A look at the transverse speed of sound, mean nearest-neighbour distance and formation energy of crystals that contain molybdenum

Here are 16 crystals that contain molybdenum, each with its transverse speed of sound, mean nearest-neighbour distance and formation energy. None of these numbers is measured. They come from PBEsol calculations that I ran in the unnamed code.

```
crystal   structure  transverse speed of sound (km/s)  mean nearest-neighbour distance (Å)  formation energy (eV/atom)
Al4CuMo      I4/mmm                             4.101                               2.5731                      −0.184
MoSi3C4        P3m1                             5.724                               1.9003                       0.011
WMoN2         P-6m2                             3.694                               2.1609                      −0.410
NbMoN2        P-31m                             4.664                               2.1838                      −0.906
MoSiC2          R3m                             4.283                               1.9235                       0.281
VMoN2         P-6m2                             5.535                               2.0898                      −0.965
WMo       CsCl type                             3.099                               2.7202                      −0.014
NbMo3CN3       P3m1                             5.313                               2.1691                      −0.681
Nb2Mo        I4/mmm                             2.567                               2.7584                      −0.099
Ti3MoGe2      P-3m1                             2.493                               2.5974                      −0.558
NbMo2N3      P6_322                             4.941                               2.1745                      −0.804
TaMoN2        P-6m2                             4.032                               2.1908                      −0.871
NbMoN2        P-6m2                             4.788                               2.1815                      −0.893
Ti3MoSi4       Pmm2                             3.970                               2.6042                      −0.513
Nb5MoN6       P-31m                             4.946                               2.2024                      −1.097
TiMo3CN3       P3m1                             5.483                               2.1424                      −0.779
```

I see a general tendency for the transverse speed of sound to be lower when the mean nearest-neighbour distance is larger. It is a tendency, not a law. The tendency does not hold for Nb5MoN6 compared with WMoN2. Although the mean nearest-neighbour distance of Nb5MoN6 is larger (2.2024 Å against 2.1609 Å), its transverse speed of sound, 4.946 km/s, is higher than the 3.694 km/s of WMoN2. The transverse speeds of sound range from 2.493 km/s for Ti3MoGe2 up to 5.724 km/s for MoSi3C4. On average, the transverse speed of sound is 5.201 km/s for the 4 crystals that contain carbon and 4.069 km/s for the rest.